## Calculated minimum optical phonon frequency and maximum zone-centre phonon frequency without LO shift of crystals of space group Fm-3m

This section reports the minimum optical phonon frequency and maximum zone-centre phonon frequency without LO shift of 10 crystals of space group Fm-3m. The values were calculated with UPET, using PET-OMat-S.

| crystal | min. optical phonon at Γ (cm⁻¹) | max. phonon at Γ, no LO shift (cm⁻¹) |
|---|---|---|
| Fe3Si | 250.5 | 337 |
| GaFe3 | 198.2 | 267 |
| Li3Cd | 169.2 | 346 |
| Li3Zn | 168.4 | 371 |
| Li3Ag | 162.4 | 353 |
| AlMo3 | 161.8 | 320 |
| Li3Hg | 155.9 | 348 |
| Ni6Cu2C | 102.8 | 656 |
| BaMnF6 | 21.6 | 578 |
| Cd2CoTeO6 | −303.9 | 750 |

The maximum zone-centre phonon frequencies without LO shift range from 267 cm⁻¹ for GaFe3 to 750 cm⁻¹ for Cd2CoTeO6. The maximum zone-centre phonon frequencies without LO shift roughly run against the minimum optical phonon frequencies, with the lower maximum zone-centre phonon frequencies without LO shift found mostly among the crystals of higher minimum optical phonon frequency. This does not hold for Li3Cd compared with AlMo3. With a higher minimum optical phonon frequency, 169.2 cm⁻¹ versus 161.8 cm⁻¹, Li3Cd nonetheless has a higher maximum zone-centre phonon frequency without LO shift, 346 cm⁻¹ versus 320 cm⁻¹. The phonon frequencies are tabulated with imaginary values given as negative numbers. Any negative value therefore means that the structure is not stable in this form.